Crystals of space group I4_1/a: lattice parameter a, density and band gap

Let's look at 6 crystals of space group I4_1/a. We use CP2K 2026.2 with LDA to calculate their lattice parameter a, density and band gap, and the table sums them up. Unlike the other columns, the mean atomic mass follows from the formula rather than from the calculations.

```
crystal	a (Å)	density (g/cm³)	mean atomic mass (u)	band gap (eV)
ZnSeO4	4.4168	5.079	35	2.027
ZnMoO4	4.7812	5.955	38	1.342
ZrGeO4	4.8158	6.251	38	4.031
YVO4	4.9585	5.009	34	2.732
ZrSnO4	5.0316	6.846	46	3.503
ZnNi2O4	5.7035	6.245	35	0.000
```

Of all these crystals, YVO4 shows the lowest density at 5.009 g/cm³, while ZrSnO4 reaches 6.846 g/cm³, the highest density here. Density and mean atomic mass tend to move together here: a higher density usually comes with a higher mean atomic mass.

Not every pair follows it. ZnNi2O4 has a density of 6.245 g/cm³ and ZnMoO4 one of 5.955 g/cm³, but the mean atomic mass of ZnNi2O4 is 35 u, which is lower than the 38 u of ZnMoO4. The volume per atom settles it: 10.5 Å³ for ZnMoO4 and 9.4 Å³ for ZnNi2O4. Density divides the mean atomic mass by that volume, so even with heavier atoms, ZnMoO4 ends up the less dense of the two. LDA tends to underestimate volumes a little, and that pushes the densities slightly above measured values.